### Calculated minimum optical phonon frequency and formation energy of crystals that contain strontium

Here you find 13 crystals that contain strontium with their minimum optical phonon frequency and formation energy, each calculated with PBE in VASP.

```
crystal             min. optical phonon at Γ (cm⁻¹)  formation energy (eV/atom)
SrGaSiH (P3m1)                                120.5                       −0.41
Sr2FeH6 (Fm-3m)                               136.0                       −0.51
SrMg2Sb2 (P-3m1)                               71.6                       −0.76
SrSnS3 (P6_3mc)                              −127.3                       −0.90
SrPtAs (P6_3/mmc)                              48.5                       −1.01
SrZrN2 (R-3m)                                  62.5                       −1.33
Sr4Bi2O (I4/mmm)                              −55.5                       −1.49
BaSrSnPbO6 (P3m1)                            −127.9                       −1.76
Sr2InAgO4 (P4/mmm)                            −85.7                       −1.79
BaSrTiSnO6 (Pmmm)                            −261.2                       −2.66
Sr2HfGeO6 (Fm-3m)                             −87.0                       −2.83
BaSrTi2O6 (Amm2)                              −53.8                       −3.12
Sr2ZrTiO6 (Pmm2)                             −164.9                       −3.21
```

The formation energy is highest for SrGaSiH, at −0.41 eV/atom, and lowest for Sr2ZrTiO6, at −3.21 eV/atom. Sort the table by formation energy, and the minimum optical phonon frequency mostly increases along with it. SrSnS3 does not fit this tendency: its formation energy is higher than that of BaSrTi2O6 (−0.90 eV/atom against −3.12 eV/atom), yet its minimum optical phonon frequency is lower, −127.3 cm⁻¹ against −53.8 cm⁻¹. BaSrSnPbO6 likewise departs from the pattern when you set it beside Sr2HfGeO6. Its formation energy is higher (−1.76 eV/atom versus −2.83 eV/atom), but its minimum optical phonon frequency is lower, with −127.9 cm⁻¹ against −87.0 cm⁻¹. The mean formation energy is −3.00 eV/atom for the 3 crystals that contain titanium and −1.28 eV/atom for the rest. A minus sign in front of a frequency marks it as imaginary. Imaginary frequencies show that this form of the structure is not stable.